For 13 films with (10-10) faces, the table gives the surface energy, work function, density of states near the Fermi level and maximum atomic spin moment. The values come from calculations with PBE, carried out in Quantum ESPRESSO 7.5.

```
crystal,crystal structure,film,surface energy (J/m²),work function (eV),DOS within 0.2 eV of the Fermi level (states/eV per atom),max. spin moment of an atom (μB)
NiCu(10-10),R-3m,4.4 Å,1.92,4.73,1.20,0.66
Co(10-10),P6_3/mmc,4.3 Å,2.26,4.88,1.12,1.85
Fe2Si(10-10),P-3m1,13.6 Å,2.16,4.63,0.64,2.60
AlCo(10-10),R-3m,5.5 Å,1.70,4.23,0.88,1.51
CoRh(10-10),R-3m,3.8 Å,2.25,4.71,1.58,2.10
FeGe(10-10),P6/mmm,11.5 Å,1.30,4.49,0.83,1.95
Ni2Pd(10-10),CdI2 type,11.4 Å,1.72,4.87,1.67,0.88
MnZnTe2(10-10),P-3m1,14.2 Å,0.24,4.83,0.35,4.23
Ni(10-10),hcp,8.6 Å,1.96,4.96,1.87,0.78
FePd(10-10),R-3m,3.9 Å,1.62,4.54,0.88,3.16
MnTe(10-10),NiAs type,3.7 Å,0.44,4.55,0.72,3.97
CoCu(10-10),P-3m1,8.7 Å,1.83,4.74,0.71,1.85
Co2Pd(10-10),CdI2 type,9.1 Å,1.88,4.66,1.04,2.01
```

The maximum atomic spin moment ranges from 0.66 μB for NiCu(10-10) to 4.23 μB for MnZnTe2(10-10). Where the density of states near the Fermi level is higher, the maximum atomic spin moment is usually smaller. The tendency does not hold for CoRh(10-10) and AlCo(10-10). Although the density of states near the Fermi level is higher for CoRh(10-10), at 1.58 states/eV per atom compared with 0.88 states/eV per atom, its maximum atomic spin moment of 2.10 μB is larger than the 1.51 μB of AlCo(10-10).